We look at 12 crystals of four elements. The table gives their density and volume per atom. The values were calculated in UPET with PET-MAD-S 1.6. The mean atomic mass needs no calculation of the crystal. The formula is enough.

```
crystal     structure  density (g/cm³)  volume per atom (Å³)  mean atomic mass (u)
Hg7Te5SeS          Cm            7.695                  33.2                 153.8
Y2CoAgSb2         R3m            7.031                  23.2                  98.0
Ba2NbSbSe6      P-3m1            5.383                  29.7                  96.3
LiAl2AgTe4        I-4            4.662                  30.2                  84.9
TaMoCN          P-6m2           11.647                  10.8                  75.7
ZrTiVSi3         Amm2            4.884                  15.5                  45.7
Zn2AlCuS4       I-42m            3.819                  19.0                  43.7
LiAgSb2F12       R-3m            3.540                  17.2                  36.6
Sc2AlGaN4        Pmm2            4.264                  11.8                  30.3
Li2VCo3O8        R-3m            4.818                   9.1                  26.4
NaV2HO6            R3            3.423                  10.8                  22.2
CaLi4B2O6        Pnnm            2.403                   9.9                  14.3
```

- The volume per atom ranges from 9.1 Å³ for Li2VCo3O8 to 33.2 Å³ for Hg7Te5SeS.
- Crystals with a larger volume per atom mostly have a higher mean atomic mass as well.
- LiAgSb2F12 has a larger volume per atom than TaMoCN (17.2 Å³ against 10.8 Å³). Yet its mean atomic mass is lower: 36.6 u against 75.7 u.
- On average, the volume per atom is 9.9 Å³ for the crystals that contain oxygen, of which there are 3. It is 21.2 Å³ for the rest.